Crystals of space group Imm2 that contain nitrogen compared by minimum direct gap and formation energy

Here are 12 crystals of space group Imm2 that contain nitrogen with their minimum direct gap and formation energy. The values come from PBEsol calculations run in Quantum ESPRESSO.

| crystal | minimum direct gap (eV) | formation energy (eV/atom) |
|---|---|---|
| Na2LiN3O6 | 2.29 | -0.9526 |
| Sc2AlIn2N5 | 1.48 | -0.9434 |
| YScAlN3 | 1.03 | -1.5780 |
| YScBN3 | 0.79 | -0.9492 |
| Sc2AlGaN4 | 0.69 | -1.3541 |
| YScInN3 | 1.46 | -1.2380 |
| YSc2GaN4 | 0.30 | -1.4624 |
| Sc3AlN4 | 1.80 | -1.7491 |
| Al2In3N5 | 0.68 | -0.5734 |
| YScGaN3 | 1.56 | -1.2788 |
| AlGa4In2N7 | 0.79 | -0.5292 |
| GaB2N3 | 3.06 | -0.9123 |

At the top end for minimum direct gap is GaB2N3 with 3.06 eV. At the bottom is YSc2GaN4 with 0.30 eV. In this set, knowing the minimum direct gap doesn't tell you much about the formation energy. For YScBN3 0.79 eV, YScAlN3 1.03 eV, YScGaN3 1.56 eV, YScInN3 1.46 eV, where only one element is replaced by the next one down its group, the minimum direct gap changes direction along the way. Keep in mind that calculations like these don't tell you whether all of these crystals can actually be made. Some of them exist only on paper.